## Computed maximum gap near the Fermi level and outward shift of the neighbours for point defects in crystals that contain scandium

I calculated the maximum gap near the Fermi level and outward shift of the neighbours of 15 point defects in crystals that contain scandium with PBE, running Quantum ESPRESSO 7.5, and set out the values in the table below.

| crystal | crystal structure | defect | max. gap near the Fermi level (eV) | mean outward shift of neighbours (Å) |
|---|---|---|---|---|
| Y2ScAlN4 | P2/m | Al-on-Y antisite (site 1 of 2), cell of 32 atoms | 0.589 | -0.14 |
| Sc2AlN3 | P2/m | Al-on-Sc antisite (site 2 of 3), cell of 24 atoms | 0.712 | -0.07 |
| ScTaO4 | Cmmm | O vacancy (next to 1 Sc and 2 Ta), cell of 23 atoms | 2.235 | -0.02 |
| YSc2In2N5 | R3m | Y-on-In antisite (site 1 of 2), cell of 30 atoms | 1.227 | 0.02 |
| Sc2AsPO8 | I-4m2 | As-on-Sc antisite (site 2 of 2), cell of 36 atoms | 2.957 | 0.03 |
| ScCuS2 | P3m1 | Sc vacancy, cell of 35 atoms | 1.055 | 0.04 |
| Sc2InN3 | P-3m1 | In-on-Sc antisite, cell of 24 atoms | 1.347 | 0.05 |
| YSc3Al2N6 | P3m1 | N vacancy (site 5 of 6), cell of 47 atoms | 0.270 | 0.07 |
| Sc2Al3In3N8 | Cmm2 | In-on-Sc antisite (site 1 of 2), cell of 32 atoms | 1.452 | 0.07 |
| Y2Sc2AlN5 | Cm | N vacancy (next to 2 Al, 3 Sc and 1 Y), cell of 29 atoms | 0.586 | 0.09 |
| ScN | I4/mmm | Sc vacancy, −3% biaxial strain in the (001) plane, cell of 31 atoms | 0.327 | 0.11 |
| ScInN2 | Amm2 | In vacancy (site 3 of 3), cell of 23 atoms | 0.891 | 0.11 |
| ScAlBi2O6 | R3 | O vacancy (next to 1 Al), cell of 29 atoms | 1.106 | 0.21 |
| YScInN3 | Pmmm | Sc vacancy, cell of 23 atoms | 1.761 | 0.23 |
| CaSc2CO2 | I4/mmm | C vacancy, cell of 29 atoms | 0.401 | 0.43 |

No crystal in the table exceeds the As-on-Sc antisite in Sc2AsPO8 in maximum gap near the Fermi level (2.957 eV), and none falls below the N vacancy in YSc3Al2N6 (0.270 eV). I have looked for a pattern linking maximum gap near the Fermi level and outward shift of the neighbours in these data and found none that is clear. Averaged over the 4 crystals that contain oxygen, the maximum gap near the Fermi level is 1.675 eV. For the remaining crystals the mean is 0.929 eV. Although the maximum gap near the Fermi level of the Al-on-Y antisite in Y2ScAlN4 (0.589 eV) is close to that of the N vacancy in Y2Sc2AlN5 (0.586 eV), their outward shifts of the neighbours differ markedly, at -0.14 Å and 0.09 Å.